Distance to the site's neighbours, change in volume per atom and substitution energy of rhenium-doped crystals

We calculated the distance to the site's neighbours, change in volume per atom and substitution energy of 14 rhenium-doped crystals with PBEsol. The calculations used the unnamed code. The table gives the results.

```
crystal     crystal structure                      defect  mean distance to neighbours (Å)  change in volume (%)  substitution energy (eV)
ZrHfWMo3                  R3m  Re-doped, cell of 24 atoms                           2.6531                  -0.1                     -0.46
Nb3Mo13                 Pm-3m  Re-doped, cell of 32 atoms                           2.7176                  -0.2                     -0.03
Mn3Al10              P6_3/mmc  Re-doped, cell of 26 atoms                           2.6388                   1.9                      0.15
BiFeO3                    R3c  Re-doped, cell of 40 atoms                           1.9618                   1.1                      0.74
SnS2                    Fd-3m  Re-doped, cell of 24 atoms                           2.3858                  -0.7                      0.81
Fe2MoB4                  Immm  Re-doped, cell of 35 atoms                           2.3675                  -0.2                      1.19
Cu2ZnSnSe4                I-4  Re-doped, cell of 40 atoms                           2.3762                  -1.4                      2.71
InAs              zinc blende  Re-doped, cell of 32 atoms                           2.3830                  -1.4                      3.00
Cu2ZnSnS4                 I-4  Re-doped, cell of 32 atoms                           2.2203                   2.5                      3.06
CdAs2                  I4_122  Re-doped, cell of 24 atoms                           2.4249                  -3.3                      3.38
NbN                 NiAs type  Re-doped, cell of 36 atoms                           2.1364                  -0.3                      3.79
CdS               zinc blende  Re-doped, cell of 32 atoms                           2.2616                  -0.7                      4.11
ZnS                    P6_3mc  Re-doped, cell of 48 atoms                           2.2811                  -0.1                      4.80
Si3N4                    P31c  Re-doped, cell of 28 atoms                           1.9481                   2.9                      5.79
```

Re-doped Si3N4 has the highest substitution energy, 5.79 eV. Re-doped ZrHfWMo3 has the lowest substitution energy, -0.46 eV. Substitution energy and distance to the site's neighbours mostly run in opposite directions. A higher substitution energy usually comes with a smaller distance to the site's neighbours. An exception is Re-doped CdAs2. Its substitution energy of 3.38 eV is higher than the 0.74 eV of Re-doped BiFeO3. Its distance to the site's neighbours of 2.4249 Å is larger than the 1.9618 Å of Re-doped BiFeO3. The 3 crystals that contain molybdenum have a mean substitution energy of 0.23 eV. The others have a mean of 2.94 eV. All defects are neutral. Their energies refer to atoms exchanged with the pure elements.